### Computed volume per atom and density of crystals that contain tin

The volume per atom and density given here for 17 crystals that contain tin were obtained by calculation, using PBEsol as implemented in VASP. The mean atomic mass in the table is not a result of the calculations. It follows directly from the chemical formula.

```
crystal        structure  volume per atom (Å³)  mean atomic mass (u)  density (g/cm³)
ScAgSn             P-62m                20.660                  90.5             7.27
BaSn2              P-3m1                34.608                 124.9             5.99
Zn4SnTe4Se           R3m                25.096                  97.0             6.42
Zr5Sn3Se        P6_3/mcm                21.004                  99.0             7.83
HfIn2Cu2SnO8        Imm2                12.743                  55.9             7.28
HfSnSe2S2             C2                29.102                  86.5             4.94
DyAuSn            P6_3mc                22.953                 159.4            11.53
Sn2Sb2O7           Fd-3m                13.198                  53.9             6.78
SiSnC2              Pmm2                14.689                  42.7             4.83
SnGeSiC               Cm                17.935                  57.9             5.36
InAg5AuSn     I2_12_12_1                17.991                 121.2            11.19
Mg2ZnSnO4           I4mm                11.623                  37.1             5.30
SnSb2O6               R3                15.051                  50.9             5.62
TiSn3Se2S6            C2                23.115                  62.9             4.52
Cd2SiSnAs4           I-4                25.820                  83.9             5.40
HgSnPb2               Cm                27.527                 183.4            11.06
NiCu5Sn2              Pm                13.540                  76.7             9.41
```

Of all crystals in the table, BaSn2 has the largest volume per atom (34.608 Å³) and Mg2ZnSnO4 the smallest (11.623 Å³). There is a tendency, with some exceptions, for the mean atomic mass to be higher in crystals where the volume per atom is larger. Compare HfSnSe2S2 with DyAuSn. Although HfSnSe2S2 has the larger volume per atom (29.102 Å³, against 22.953 Å³ for DyAuSn), its mean atomic mass of 86.5 u is lower than the 159.4 u of DyAuSn. DyAuSn and TiSn3Se2S6 have nearly the same volume per atom (22.953 Å³ and 23.115 Å³), but clearly different values of the mean atomic mass: 159.4 u and 62.9 u. Calculations of this kind do not show whether all of these crystals can be made, and some of them exist only on paper.